Computed values of gap between filled and empty levels, maximum shift of a host atom and outward shift of the neighbours, bromine vacancies

The table below lists 13 bromine vacancies with their gap between filled and empty levels, maximum shift of a host atom and outward shift of the neighbours. All values were calculated with PBE in VASP.

| crystal | crystal structure | defect | gap between filled and empty levels (eV) | max. shift of a host atom (Å) | mean outward shift of neighbours (Å) |
|---|---|---|---|---|---|
| KNaBr2F8 | I422 | Br vacancy, cell of 23 atoms | 0.923 | 1.9 | 0.922 |
| BeBr2 | P3_121 | Br vacancy, cell of 26 atoms | 0.727 | 1.6 | 0.806 |
| Ag2BrCl | R-3m | Br vacancy, −1.5% biaxial strain in the (0001) plane, cell of 27 atoms | 0.000 | 0.6 | 0.489 |
| KSn2Br5 | I4/mcm | Br vacancy (4-fold site), cell of 31 atoms | 0.000 | 0.7 | 0.177 |
| NaBr | R-3m | Br vacancy, +1.5% biaxial strain in the (111) plane, cell of 31 atoms | 0.000 | 0.1 | 0.053 |
| RbBr | rock salt | Br vacancy, cell of 31 atoms | 0.000 | 0.0 | 0.028 |
| CsLiBr2 | P4/nmm | Br vacancy (6-fold site), cell of 31 atoms | 0.183 | 0.0 | −0.003 |
| CaBr2 | – | Br vacancy, sheet, cell of 35 atoms | 0.961 | 0.1 | −0.008 |
| K5Br2Cl3 | C2/m | Br vacancy, cell of 29 atoms | 0.064 | 0.0 | −0.013 |
| K3BrCl2 | P-3m1 | Br vacancy, cell of 35 atoms | 0.052 | 0.1 | −0.019 |
| Rb2PtBr6 | Fm-3m | Br vacancy, cell of 35 atoms | 0.446 | 0.2 | −0.030 |
| Na4BrCl3 | Immm | Br vacancy, −0.75% biaxial strain in the (100) plane, cell of 31 atoms | 0.000 | 0.1 | −0.060 |
| Ag4Br3Cl | Pm-3m | Br vacancy, cell of 31 atoms | 0.000 | 0.8 | −0.810 |

The mean gap between filled and empty levels is 0.023 eV for the 5 crystals that contain chlorine and 0.405 eV for all others. Knowing the outward shift of the neighbours of a crystal here does not tell you much about its gap between filled and empty levels.